This table holds calculated values, not measured ones: the elastic constant C44 and band gap of 16 crystals that contain oxygen, obtained with PBE in CP2K 2026.2.

```
crystal            structure  C44 (GPa)  band gap (eV)
CuWO3       cubic perovskite        8.3            0.0
Y2Te2O                 P-6m2        8.7            0.6
LaTaSiGeO8             I-4m2       13.9            3.0
LaScO3                 P-6m2       14.5            1.3
Na2O                   Pn-3m       15.1            0.6
Sr2NbSbO6             P4/mmm       20.3            0.0
Bi2TeO2               I4/mmm       23.3            0.0
CaCuO2                P4/mmm       32.4            0.0
TeO2                  rutile       47.5            0.0
LaLuO3              P6_3/mmc       64.7            3.2
ScGaIn2O6              P-6m2       72.6            1.6
ReO3               ReO3 type       72.6            0.0
TiGeO3      cubic perovskite       77.0            2.0
BaRuO3      cubic perovskite       86.5            0.0
Ba2TiTaO6             P4/mmm      105.1            0.0
BaVO3       cubic perovskite      127.9            0.0
```

In this table I see no clear relation between the elastic constant C44 and the band gap. Averaged over the 3 crystals that contain barium, the elastic constant C44 is 106.5 GPa, compared with 36.2 GPa for the remaining crystals. Of all the crystals here, BaVO3 has the highest elastic constant C44 (127.9 GPa), while CuWO3 has the lowest (8.3 GPa).

Band gaps calculated with PBE are usually smaller than measured ones.